### Worked example: band gaps of crystals of three elements

For this exercise we calculated the band gaps of 15 crystals of three elements with PBE+D3, using CP2K, and collected the results in the table. We did not relax the structures again, since they had already been relaxed with PBEsol. No calculation is behind the mean atomic mass. The formula of each crystal determines it. One should expect band gaps from PBE+D3 to be somewhat smaller than measured band gaps.

| crystal | structure | mean atomic mass (u) | band gap (eV) |
|---|---|---|---|
| Si2N2O | Cmc2_1 | 20 | 5.78 |
| KHS | P2_1/m | 24 | 3.38 |
| CdSO4 | Pmn2_1 | 35 | 3.36 |
| CsPbBr3 | Pnma | 116 | 2.80 |
| Mg2ZnO3 | C2/m | 27 | 2.76 |
| AlInO3 | R3c | 38 | 2.50 |
| MgZnO2 | Cm | 30 | 1.87 |
| MgZn4Te5 | R3m | 92 | 1.28 |
| Ga2InP3 | C222 | 58 | 1.18 |
| BaSnO3 | Imma | 61 | 0.83 |
| ZnSnN2 | R3m | 53 | 0.00 |
| Sb2TeS2 | I4/mmm | 87 | 0.00 |
| InCuAg2 | I-4m2 | 99 | 0.00 |
| ZnHg2Te3 | Cc | 142 | 0.00 |
| CuAgSn2 | P3m1 | 102 | 0.00 |

CsPbBr3 (2.80 eV) and Mg2ZnO3 (2.76 eV) are close in band gap, yet they stand well apart in mean atomic mass, at 116 u and 27 u. In most cases, the crystal with the larger band gap has the lower mean atomic mass. CsPbBr3 and ZnSnN2 go against this. The band gap is larger for CsPbBr3 (2.80 eV) than for ZnSnN2 (0.00 eV), whereas the mean atomic mass of CsPbBr3, 116 u, is higher than that of ZnSnN2, 53 u. Averaged over the 6 crystals that contain oxygen, the band gap is 2.85 eV. For the remaining crystals the average is 0.96 eV.